Computed values of the work function and density of states near the Fermi level are given for 6 films that contain molybdenum. We used LDA within GPAW. Before computing these properties, we relaxed each structure with PBE.

```
crystal,crystal structure,film,work function (eV),DOS within 0.2 eV of the Fermi level (states/eV per atom)
Mo3Si2Ge4(001),–,"12 Å, Si at the surface",4.595,0.54
Ga5Mo2(100),P4/mbm,9.1 Å,4.771,0.52
TiCu2Mo(100),Pmn2_1,8.8 Å,4.803,0.92
VMoAs2(10-10),P-3m1,8.6 Å,4.882,0.97
Mo4PC3(10-10),–,"10 Å, P at the surface",5.277,0.54
MoSi2C3(010),Imm2,4.8 Å,5.622,0.16
```

VMoAs2(10-10) has the highest density of states near the Fermi level in the table, at 0.97 states/eV per atom. MoSi2C3(010) has the lowest, at 0.16 states/eV per atom. We find no clear trend between the work function and the density of states near the Fermi level. A similar work function does not imply a similar density of states near the Fermi level here. Ga5Mo2(100) and TiCu2Mo(100) have work functions of 4.771 eV and 4.803 eV but densities of states near the Fermi level of 0.52 states/eV per atom and 0.92 states/eV per atom.